Table of ionisation energy and minimum direct gap for films with (11-20) faces

Each row is one of 21 films with (11-20) faces. The columns give the ionisation energy and minimum direct gap. These are calculated values (TPSS, VASP). Before these calculations, the structures were relaxed with a different method, PBEsol.

| crystal | crystal structure | film | ionisation energy (eV) | minimum direct gap (eV) |
|---|---|---|---|---|
| ScInN2(11-20) | P3m1 | 7.1 Å | 4.5 | 1.570 |
| SnPbSeS(11-20) | R3m | 8.4 Å | 4.4 | 1.111 |
| Ge4SnTe4Se(11-20) | R3m | 4.2 Å | 4.5 | 0.674 |
| KNaPtC2(11-20) | – | 10 Å, Na at the surface | 3.1 | 0.312 |
| Zn2SeS(11-20) | R3m | 7.8 Å | 5.9 | 2.433 |
| MgCd2S3(11-20) | P3m1 | 6.1 Å | 6.0 | 2.416 |
| Ga3AlAs4(11-20) | P3m1 | 10.0 Å | 5.2 | 1.547 |
| CdHg2S3(11-20) | P3m1 | 8.3 Å | 5.7 | 1.146 |
| Ag2IBr(11-20) | R3m | 8.9 Å | 5.9 | 1.904 |
| AlGaIn3As5(11-20) | R3m | 6.3 Å | 5.0 | 0.677 |
| Al2PN(11-20) | R3m | 6.9 Å | 5.3 | 1.559 |
| Cd3TeSe2(11-20) | P3m1 | 4.4 Å | 5.6 | 2.102 |
| RbKPtC2(11-20) | – | 10 Å, Rb at the surface | 1.8 | 0.773 |
| Pb2SeS(11-20) | P3m1 | 4.2 Å | 4.7 | 1.731 |
| GaIn4Sb2P3(11-20) | R3m | 6.4 Å | 4.9 | 0.488 |
| GeSe(11-20) | R3m | 15.7 Å | 4.8 | 0.651 |
| BeCdSeS(11-20) | R3m | 5.8 Å | 6.0 | 2.397 |
| CaPbTe2(11-20) | R-3m | 9.0 Å | 4.7 | 1.825 |
| GaAlP2(11-20) | P3m1 | 7.7 Å | 5.7 | 1.917 |
| AlGa2SbP2(11-20) | – | 8 Å, Sb at the surface | 5.0 | 1.267 |
| InGaZnO4(11-20) | R3m | 8.3 Å | 6.0 | 1.693 |

As a rule, a larger minimum direct gap comes with a higher ionisation energy. There may be exceptions. Compare CaPbTe2(11-20) (minimum direct gap 1.825 eV, ionisation energy 4.7 eV) with CdHg2S3(11-20) (minimum direct gap 1.146 eV, ionisation energy 5.7 eV). CaPbTe2(11-20) has the larger minimum direct gap, yet the lower ionisation energy.

There is a further exception. ScInN2(11-20) has a larger minimum direct gap than AlGaIn3As5(11-20), 1.570 eV against 0.677 eV. Its ionisation energy, however, is lower. The values are 4.5 eV for ScInN2(11-20) and 5.0 eV for AlGaIn3As5(11-20). Of the crystals listed, 4 contain cadmium. Their minimum direct gap averages 2.015 eV, against 1.302 eV for the others.